**Calculated maximum atomic spin moment and degree of spin polarisation near the Fermi level of crystals that contain oxygen**

Calculations with PBEsol in Quantum ESPRESSO gave the maximum atomic spin moment and degree of spin polarisation near the Fermi level shown here. The table contains 10 crystals that contain oxygen. The structures used here come from an earlier relaxation with LDA. No calculation was needed for the mean atomic mass. The formula determines it.

```
crystal    structure  max. spin moment of an atom (μB)  mean atomic mass (u)  degree of spin polarisation (%)
Mg2CuO3        P-3m1                              0.63                  26.7                              100
La2TiVO6       Fm-3m                              0.92                  47.3                               24
TiIn2CoO6      P-6m2                              1.03                  43.2                               58
La2TiMnO6      Fm-3m                              1.13                  47.7                               95
ZnCoO2          P3m1                              2.29                  39.1                               74
TiMnPb2O6     P4/mmm                              2.36                  61.3                               95
CoNiC2O6         R-3                              2.52                  23.8                               99
FeCoC2O6         R-3                              3.47                  23.5                              100
Mn2NiAuO4       Pmmm                              3.83                  53.7                               16
TiMn2AuO4       Pmmm                              3.90                  52.3                               64
```

Knowing the maximum atomic spin moment of a crystal here gives no clear hint about its mean atomic mass.